# Calculated band gap, effective hole mass and effective electron mass of crystals of three elements

We calculated the band gap, effective hole mass and effective electron mass of 6 crystals of three elements with MS2, using GPAW, and the results are collected in the following table. The structures entering these calculations had been optimized with PBEsol.

| crystal | structure | band gap (eV) | hole mass (mₑ) | electron mass (mₑ) |
|---|---|---|---|---|
| HfSi2O6 | C2 | 5.5 | 3.7 | 0.534 |
| LiAlF4 | Cmmm | 8.1 | 3.3 | 0.596 |
| MgSnO3 | R-3 | 3.1 | 1.8 | 0.294 |
| TiNiSi | half-Heusler | 0.8 | 1.1 | 0.853 |
| Zn5PbS6 | P3m1 | 0.6 | 0.6 | 0.891 |
| TlPbBr3 | cubic perovskite | 1.4 | 0.1 | 0.631 |

The effective electron mass tends to be smaller where the band gap is larger, although the trend is not strict. Not all crystals follow this pattern. The band gap is larger for LiAlF4 (8.1 eV) than for MgSnO3 (3.1 eV), whereas the effective electron mass of LiAlF4 (0.596 mₑ) is larger than that of MgSnO3 (0.294 mₑ). Of all entries, Zn5PbS6 shows the largest effective electron mass, 0.891 mₑ, and MgSnO3 the smallest, 0.294 mₑ.